The following table holds the ionisation energy and minimum direct gap of 11 films with (110) faces. All values come from calculations with rSCAN in VASP 6.6.1. The structures come from a prior relaxation with r2SCAN.

| crystal | crystal structure | film | ionisation energy (eV) | minimum direct gap (eV) |
|---|---|---|---|---|
| TiO2(110) | P4_2/mnm | 16.2 Å | 7.7 | 1.997 |
| ZrSnS4(110) | Imma | 10.3 Å | 6.5 | 1.356 |
| BeSe(110) | zinc blende | 9.2 Å | 6.3 | 3.404 |
| MgSe(110) | zinc blende | 6.3 Å | 6.2 | 3.304 |
| KCl(110) | rock salt | 6.6 Å | 6.0 | 4.857 |
| CdO(110) | zinc blende | 7.2 Å | 5.9 | 0.864 |
| InSb(110) | zinc blende | 13.8 Å | 4.8 | 0.754 |
| Si(110) | Ia-3 | 9.3 Å, H-capped | 4.7 | 0.762 |
| Al4CO4(110) | Cmc2_1 | 9.6 Å | 4.2 | 0.319 |
| Mg2Ge(110) | antifluorite | 11.2 Å | 4.1 | 0.457 |
| SrCaPCl(110) | P4/mmm | 12.1 Å | 3.6 | 1.028 |

The minimum direct gap and the ionisation energy tend to move together: where the minimum direct gap is larger, the ionisation energy is usually higher too. KCl(110) departs from this tendency. Its minimum direct gap is larger than that of TiO2(110) (4.857 eV against 1.997 eV), but its ionisation energy is lower (6.0 eV against 7.7 eV). The ionisation energy spans from 3.6 eV for SrCaPCl(110) to 7.7 eV for TiO2(110).